The table below lists the minimum optical phonon frequency, maximum zone-centre phonon frequency without LO shift and mean nearest-neighbour distance of 16 crystals of space group I4/mmm. All values were calculated with PBEsol in the unnamed code.

```
crystal      min. optical phonon at Γ (cm⁻¹)  max. phonon at Γ, no LO shift (cm⁻¹)  mean nearest-neighbour distance (Å)
V7Fe                                  158.88                                309.98                                2.514
ThTc2Si2                               94.73                                383.61                                2.579
NaZn2Ge2                               50.87                                251.81                                2.638
Ga2InC2                                36.35                                451.00                                2.199
Sc2FeGe2Sn4                            46.40                                254.64                                2.640
HfMo3N4                              -304.66                                593.29                                2.150
ThMn2Si2                              141.29                                387.98                                2.499
SrAg2Si2                               91.25                                405.68                                2.629
ThCo2Si2                              143.09                                384.40                                2.447
Al3Mo                                 197.77                                379.22                                2.670
CaCu2Sn2                              -43.08                                194.26                                2.724
Al3Cu                                 117.92                                342.74                                2.749
ThRu2Si2                              109.29                                394.12                                2.545
NbGe3                                  57.50                                188.97                                2.724
BaAg2As2                              -28.72                                175.51                                2.812
Al3Fe2                                190.52                                402.20                                2.427
```

It can be seen that mean nearest-neighbour distance and maximum zone-centre phonon frequency without LO shift mostly run in opposite directions: the crystals with a larger mean nearest-neighbour distance usually have a lower maximum zone-centre phonon frequency without LO shift. The trend does not hold everywhere. Compared with ThCo2Si2, SrAg2Si2 has a larger mean nearest-neighbour distance (2.629 Å against 2.447 Å), but its maximum zone-centre phonon frequency without LO shift is higher (405.68 cm⁻¹ against 384.40 cm⁻¹). Of all crystals in the table, BaAg2As2 has the largest mean nearest-neighbour distance, 2.812 Å, while HfMo3N4 has the smallest mean nearest-neighbour distance, 2.150 Å. By convention, imaginary phonon frequencies are listed here as negative numbers. If one of them appears, it is concluded that the structure is not stable in the form given.